The table lists the outward shift of the neighbours, gap between filled and empty levels and defect formation energy of 6 point defects in crystals that contain aluminium, calculated with PBE in VASP 6.6.1.

| crystal | crystal structure | defect | mean outward shift of neighbours (Å) | gap between filled and empty levels (eV) | defect formation energy (eV) |
|---|---|---|---|---|---|
| Al2AsP | P-4m2 | P-on-As antisite, cell of 32 atoms | −0.065 | 1.31 | −0.30 |
| Al3SbAsP | P3m1 | As-on-P antisite, cell of 24 atoms | 0.060 | 0.51 | 0.14 |
| AlIn3N4 | R3m | Al-on-In antisite (site 3 of 3), cell of 32 atoms | −0.202 | 0.10 | −2.77 |
| AlGa3AsP3 | R3m | Ga vacancy (site 3 of 3), cell of 31 atoms | −0.042 | 0.00 | 4.14 |
| ScAl2InN4 | P3m1 | N vacancy (next to 3 Al and 1 Sc), cell of 31 atoms | 0.024 | 0.00 | 4.27 |
| Al2GaIn3N6 | P3m1 | N vacancy (next to 1 Ga and 3 In), cell of 35 atoms | −0.061 | 0.00 | 1.21 |

Averaged over the 3 crystals that contain indium, the gap between filled and empty levels is 0.03 eV. The remaining crystals average 0.61 eV. A larger gap between filled and empty levels mostly goes with a lower defect formation energy. Compared with the Al-on-In antisite in AlIn3N4, the P-on-As antisite in Al2AsP has a larger gap between filled and empty levels, 1.31 eV against 0.10 eV, and nevertheless a higher defect formation energy, −0.30 eV against −2.77 eV.

All defects are neutral, and their energies refer to atoms exchanged with the pure elements.